## Computed density and lattice parameter a: crystals of space group P-4m2

optB86b-vdW calculations in VASP give the density and lattice parameter a shown below for 8 crystals of space group P-4m2. Unlike the other columns, the mean atomic mass follows from the formula alone.

| crystal | density (g/cm³) | mean atomic mass (u) | a (Å) |
|---|---|---|---|
| ZrNbO4 | 6.309 | 41 | 3.58 |
| SiGe2C | 4.640 | 46 | 3.58 |
| ZrHfO4 | 8.293 | 56 | 3.59 |
| CdGeP2 | 4.469 | 62 | 3.93 |
| Al2AsP | 3.029 | 40 | 3.96 |
| SiGe2Pb | 5.871 | 95 | 4.19 |
| GaInSb2 | 5.492 | 107 | 4.50 |
| GaInBi2 | 7.020 | 151 | 4.65 |

Where the mean atomic mass is higher, the lattice parameter a is usually larger too. One case against the tendency is SiGe2C versus Al2AsP: mean atomic mass 46 u against 40 u, but lattice parameter a 3.58 Å against 3.96 Å, so the lattice parameter a of SiGe2C is smaller.